**A table of crystals that contain indium with their bulk modulus and Debye temperature**

This table holds calculated bulk modulus and Debye temperature for 19 crystals that contain indium. The method was PBE, run in GPAW 26.7.0.

\begin{tabular}{lrr}
\hline
crystal & bulk modulus (GPa) & elastic Debye temperature (K) \\
\hline
AlInCu2O4 (C2/m) & 141 & 442 \\
Al3InO6 (R3) & 202 & 728 \\
InTlTe2 (I4/mcm) & 20 & 128 \\
LiIn2Ir (Heusler) & 105 & 252 \\
LiIn2Rh (Heusler) & 90 & 274 \\
AlIn2N3 (I-4m2) & 145 & 468 \\
AlIn3P4 (P-43m) & 66 & 330 \\
In2S3 (R-3c) & 70 & 258 \\
Al3InAs4 (P-43m) & 63 & 332 \\
In2TeS (Pmn2\_1) & 15 & 157 \\
AlGaIn2S6 (R3) & 81 & 323 \\
AlGaInAs3 (Imm2) & 59 & 302 \\
AlInSbP (Pmm2) & 55 & 283 \\
GaInS3 (R32) & 79 & 291 \\
Li2LaIn (Heusler) & 39 & 273 \\
Al2InSb3 (P3m1) & 46 & 246 \\
InAs (wurtzite) & 49 & 232 \\
InTe (Pnnm) & 19 & 151 \\
NaSrIn3P4 (P-43m) & 44 & 206 \\
\hline
\end{tabular}

Compare the bulk modulus with the Debye temperature. In most cases the crystal whose bulk modulus is higher also has the higher Debye temperature. LiIn2Ir and Al3InAs4 break the pattern. With 105 GPa against 63 GPa, LiIn2Ir has the higher bulk modulus. Its Debye temperature of 252 K is lower than the 332 K of Al3InAs4. Al3InO6 has the highest Debye temperature in the table, at 728 K. InTlTe2 has the lowest Debye temperature, at 128 K. Take the averages. The 3 crystals that contain tellurium come to 145 K in Debye temperature, and the rest to 328 K.